Computed band gaps for crystals that contain lanthanum

The following table gives band gaps for 8 crystals that contain lanthanum. The values were obtained from HSEsol calculations performed with the unnamed code. Prior to these calculations, all structures were relaxed using PBE. The mean atomic mass is not a calculated result but follows directly from the chemical formula.

| crystal | structure | band gap (eV) | mean atomic mass (u) |
|---|---|---|---|
| La2MnAlO6 | P4/mmm | 0.00 | 45.6 |
| La2AlFeO6 | R-3 | 3.64 | 45.7 |
| KLa2TaO6 | P4mm | 3.35 | 59.4 |
| KLaHf2O6 | Imm2 | 5.64 | 63.1 |
| La4NiS6O | P6_3mc | 2.45 | 68.6 |
| LaAgO2 | P6_3/mmc | 4.15 | 69.7 |
| LaY4As5 | R-3m | 0.00 | 86.9 |
| LaPtBi | half-Heusler | 0.00 | 181.0 |

Within this set, the band gap shows no consistent dependence on the mean atomic mass. With mean atomic mass values of 45.6 u and 45.7 u, La2MnAlO6 and La2AlFeO6 are close in this respect. Their band gap, however, is 0.00 eV and 3.64 eV respectively.